## Minimum direct gaps of crystals of space group P-4m2

This table covers 9 crystals of space group P-4m2. The columns give minimum direct gaps, calculated with TPSS in VASP. Before these calculations, the structures had been relaxed with PBEsol. The column for mean atomic mass is not a result of the calculations. It is taken from the formula.

```
crystal   minimum direct gap (eV)  mean atomic mass (u)
Cd3HgTe4                     0.52                 131.0
ZnCd3Te4                     1.03                 114.1
CdHgS2                       0.46                  94.3
In2AsP                       0.26                  83.9
AlGa2As3                     0.99                  65.2
AlBAs2                       0.75                  46.9
ZrTiO4                       2.59                  33.8
ZrSiO4                       2.47                  30.6
ScAlN2                       2.94                  25.0
```

- Where the mean atomic mass is higher, the minimum direct gap is mostly smaller.
- Cd3HgTe4 and In2AsP break the trend. The mean atomic mass is higher for Cd3HgTe4 (131.0 u) than for In2AsP (83.9 u). The minimum direct gap is larger for Cd3HgTe4 (0.52 eV) than for In2AsP (0.26 eV).
- ScAlN2 has the largest minimum direct gap in the table, 2.94 eV. The smallest minimum direct gap belongs to In2AsP, with 0.26 eV.
- Of the crystals in the table, 3 contain arsenic. Mean minimum direct gap of this group: 0.67 eV. Mean minimum direct gap of the others: 1.67 eV.